The table holds density and mean nearest-neighbour distance for 8 crystals of space group Pm-3m that contain nitrogen. The values come from PBE+D3(BJ) calculations run in CP2K. The mean atomic mass column follows directly from each formula.

```
crystal  density (g/cm³)  mean atomic mass (u)  mean nearest-neighbour distance (Å)
Ca3SbN             3.793                  51.2                                 2.61
Zn3SbN             7.132                  66.4                                 2.31
Sr3SbN             4.774                  79.7                                 2.80
Ba3PN              4.774                  91.4                                 2.93
Sr3BiN             5.659                  97.2                                 2.83
Ba3AsN             5.134                 100.2                                 2.95
Ba3SbN             5.370                 109.6                                 3.00
Ba3BiN             6.096                 127.0                                 3.02
```

Of all entries, Ba3BiN has the largest mean nearest-neighbour distance, at 3.02 Å, and Zn3SbN the smallest, at 2.31 Å. As a rule, a higher mean atomic mass goes with a larger mean nearest-neighbour distance, though not in every case. Zn3SbN and Ca3SbN do not fit. The mean atomic mass is higher for Zn3SbN (66.4 u against 51.2 u), while the mean nearest-neighbour distance of Zn3SbN is smaller (2.31 Å against 2.61 Å). Mean nearest-neighbour distance grows steadily down the group: Ba3PN 2.93 Å, Ba3AsN 2.95 Å, Ba3SbN 3.00 Å, Ba3BiN 3.02 Å.